### Calculated formation energy, mean nearest-neighbour distance and maximum atomic spin moment for crystals that contain sulfur

Below are calculated values of the formation energy, mean nearest-neighbour distance and maximum atomic spin moment for 8 crystals that contain sulfur. The method throughout was PBE, run in the unnamed code.

```
crystal             formation energy (eV/atom)  mean nearest-neighbour distance (Å)  max. spin moment of an atom (μB)
RbKHo2S4 (C2/m)                          −1.81                               2.8872                              3.83
Ba2MnHgS4 (P4/mmm)                       −1.22                               2.5812                              3.66
FeAuSO (Cmme)                            −0.18                               2.3460                              3.27
Na3LiFe4S8 (P1)                          −0.72                               2.3296                              3.01
La2TiMnS6 (Fm-3m)                        −1.41                               2.5191                              3.01
NaCr2S4 (P2/m)                           −0.80                               2.4539                              2.48
VPbS3 (P6_3/mmc)                         −0.56                               2.5503                              0.53
ReSnS4 (Imma)                            −0.31                               2.4220                              0.19
```

Taken across the table, the crystals with the higher formation energy mostly show the smaller mean nearest-neighbour distance. VPbS3 goes against this: its formation energy is higher than that of NaCr2S4 (−0.56 eV/atom against −0.80 eV/atom), yet its mean nearest-neighbour distance is larger (2.5503 Å against 2.4539 Å). Of the crystals listed, FeAuSO has the highest formation energy, at −0.18 eV/atom, whilst RbKHo2S4 has the lowest, at −1.81 eV/atom.